## Ionisation energy, electron affinity and band gap computed for films with (110) faces

Here are 12 films with (110) faces with their ionisation energy, electron affinity and band gap. The values were calculated with HSE06@PBE, using GPAW. The structures were not relaxed with the same method. That step had been done with PBE beforehand.

| crystal | crystal structure | film | ionisation energy (eV) | electron affinity (eV) | band gap (eV) |
|---|---|---|---|---|---|
| ZnBeO2(110) | I-42d | 7.6 Å | 7.7 | 3.34 | 4.352 |
| Y2Si2O7(110) | C2/m | 16.3 Å | 7.6 | 1.74 | 5.895 |
| CsTlBrCl(110) | P4mm | 3.4 Å | 5.9 | 1.75 | 4.121 |
| SnO2(110) | I-42d | 8.3 Å | 9.4 | 6.31 | 3.122 |
| NaAlAsI(110) | Fmmm | 11.7 Å | 4.7 | 3.39 | 1.286 |
| BAs(110) | zinc blende | 20.4 Å | 5.4 | 4.34 | 1.074 |
| YNbO4(110) | C2/c | 9.6 Å | 6.6 | 1.19 | 5.416 |
| Si4SeO7(110) | – | 12 Å, Se at the surface | 7.3 | 3.48 | 3.830 |
| Cs2HgO2(110) | I4/mmm | 12.8 Å | 4.8 | 1.30 | 3.539 |
| Ba3ZnP2S(110) | P4/mmm | 9.9 Å | 3.8 | 2.65 | 1.157 |
| SnPb2S3(110) | I4/mmm | 8.9 Å | 4.5 | 3.37 | 1.155 |
| In2BiSb(110) | – | 9 Å, Bi at the surface | 4.4 | 3.44 | 0.980 |

On the whole, the ionisation energy goes up with the band gap: where the band gap is larger, the ionisation energy is mostly higher too. An example that does not fit is YNbO4(110), whose band gap of 5.416 eV is larger than the 3.122 eV of SnO2(110), while its ionisation energy, at 6.6 eV, is lower than the 9.4 eV of SnO2(110). Another pair that does not fit is NaAlAsI(110) and BAs(110). Although NaAlAsI(110) has the larger band gap, at 1.286 eV versus 1.074 eV, its ionisation energy is lower: 4.7 eV against 5.4 eV for BAs(110). Of the crystals in the table, Y2Si2O7(110) has the largest band gap (5.895 eV) and In2BiSb(110) the smallest band gap (0.980 eV).